**Calculated density, mean nearest-neighbour distance and maximum atomic spin moment of crystals of three elements**

VASP calculations with rev-vdW-DF2 supplied the density, mean nearest-neighbour distance and maximum atomic spin moment of the 9 crystals of three elements tabulated below.

| crystal | density (g/cm³) | mean nearest-neighbour distance (Å) | max. spin moment of an atom (μB) |
|---|---|---|---|
| CrPtTe4 (P2/m) | 8.23 | 2.700 | 2.82 |
| Re2Cl5O4 (P1) | 4.24 | 1.972 | 0.71 |
| CuBrCl (Imm2) | 3.84 | 2.311 | 0.27 |
| MnPtSn (P4_2/mmc) | 10.17 | 2.698 | 3.90 |
| VClO (P2/c) | 3.68 | 2.074 | 1.44 |
| VI2Cl2 (Cmmm) | 4.43 | 2.433 | 1.12 |
| Mn2BiCl (P4mm) | 6.37 | 2.510 | 3.39 |
| NiSnBr6 (R3) | 4.82 | 2.555 | 1.33 |
| CaZrCo10 (P6/mmm) | 7.67 | 2.454 | 1.56 |

MnPtSn shows the largest maximum atomic spin moment in the table (3.90 μB), while CuBrCl shows the smallest (0.27 μB). The density and the maximum atomic spin moment mostly rise together in this table. Re2Cl5O4 runs against this tendency: its density of 4.24 g/cm³ is higher than that of VClO (3.68 g/cm³), yet its maximum atomic spin moment, 0.71 μB, is smaller than the 1.44 μB of VClO.